The data set covers 9 crystals of three elements. For each crystal it gives volume per atom, Drude plasma energy and formation energy, calculated with PBEsol using VASP.

```
crystal                volume per atom (Å³)  Drude plasma energy (eV)  formation energy (eV/atom)
Ta2AgRu (I4/mmm)                     15.999                      5.78                      0.0772
NiAgSn2 (P-3m1)                      19.313                      6.47                     -0.1629
MgAuSn (P6_3mc)                      21.903                      6.02                     -0.3664
TiRuSb (half-Heusler)                18.773                      3.74                     -0.4418
TiAgPt2 (P4/mmm)                     15.264                      3.65                     -0.4877
Nb2AlC (R-3m)                        14.555                      4.49                     -0.4910
LaCo2Ge2 (I4/mmm)                    16.541                      3.83                     -0.6367
Nb3CN (R3m)                          12.454                      5.28                     -0.8378
HfTaC2 (P4/mmm)                      11.510                      6.59                     -0.8729
```

The Drude plasma energy ranges from 3.65 eV for TiAgPt2 to 6.59 eV for HfTaC2. Knowing the Drude plasma energy of a crystal here says little about its formation energy.